The band gap, Debye temperature, longitudinal speed of sound and static permittivity of 6 crystals that contain potassium were calculated with PBEsol, using VASP, and are collected in the table.

| crystal | band gap (eV) | elastic Debye temperature (K) | longitudinal speed of sound (km/s) | static relative permittivity |
|---|---|---|---|---|
| K4BrCl3 (Pm-3m) | 4.84 | 214.45 | 3.67 | 5.5 |
| KAlC2O6 (R-3) | 4.64 | 548.88 | 6.53 | 6.1 |
| KLi2AsO4 (I-42m) | 4.06 | 455.35 | 5.62 | 7.1 |
| KMgHBr2 (Pmmm) | 3.94 | 269.57 | 4.02 | 9.4 |
| Rb3KH4 (Pm-3m) | 2.39 | 220.19 | 3.22 | 9.0 |
| RbKPtCl6 (F-43m) | 1.75 | 165.19 | 2.63 | 7.7 |

At 4.84 eV, the band gap of K4BrCl3 is the largest in the table. That of RbKPtCl6, 1.75 eV, is the smallest. Crystals with a higher static permittivity mostly have a smaller band gap. The tendency does not hold for KMgHBr2 and RbKPtCl6. Although KMgHBr2 has the higher static permittivity of the two (9.4, 7.7), its band gap of 3.94 eV is larger than the 1.75 eV of RbKPtCl6.